The table lists 17 crystals that contain lutetium with their band gap, volume per atom, formation energy and density. All values were calculated with r2SCAN+D3(BJ) in the unnamed plane-wave code.

```
crystal,structure,band gap (eV),volume per atom (Å³),formation energy (eV/atom),density (g/cm³)
Lu2Bi2AsCl,P3m1,0.00,28.287,-0.749,8.59
Lu4TeSeC2,R3m,0.31,24.840,-0.739,7.78
Lu2GeTe,I-42d,0.65,34.965,-0.694,6.53
Ca2LuTaO6,P4/mmm,0.93,13.643,-3.233,6.48
LuInCu2O4,P-3m1,1.00,13.945,-1.949,7.16
LuBiS2O,P4/nmm,1.00,20.706,-1.941,7.44
LuBiO4,I4_1/a,1.16,12.579,-2.228,9.86
Lu3InN4,C2/m,1.25,13.042,-1.601,11.07
LuYIn2O6,Imm2,2.74,13.103,-2.765,7.47
Lu2Zr2O7,Fd-3m,2.80,12.670,-3.748,7.68
LuSbO4,I4_1/a,3.08,11.968,-2.595,8.34
BaLuIO2,Cmcm,3.28,24.408,-3.081,6.41
LuGaO3,Imm2,3.97,11.067,-2.909,8.78
LuNbO4,I4_1/a,4.22,11.756,-3.454,7.81
Ba2LuSbO6,Fm-3m,4.51,14.499,-3.019,7.64
LuYAl2O6,Imm2,5.14,9.921,-3.650,6.93
Lu2Si2O7,P2_1/m,5.73,12.164,-3.500,6.43
```

The volume per atom ranges from 9.921 Å³ for LuYAl2O6 to 34.965 Å³ for Lu2GeTe. The volume per atom and the band gap tend to move in opposite directions. Where the volume per atom is larger, the band gap is mostly smaller. Against the trend, the band gap of Ba2LuSbO6 is larger than that of LuBiO4, at 4.51 eV against 1.16 eV. This holds although the volume per atom of Ba2LuSbO6 is larger, at 14.499 Å³ against 12.579 Å³.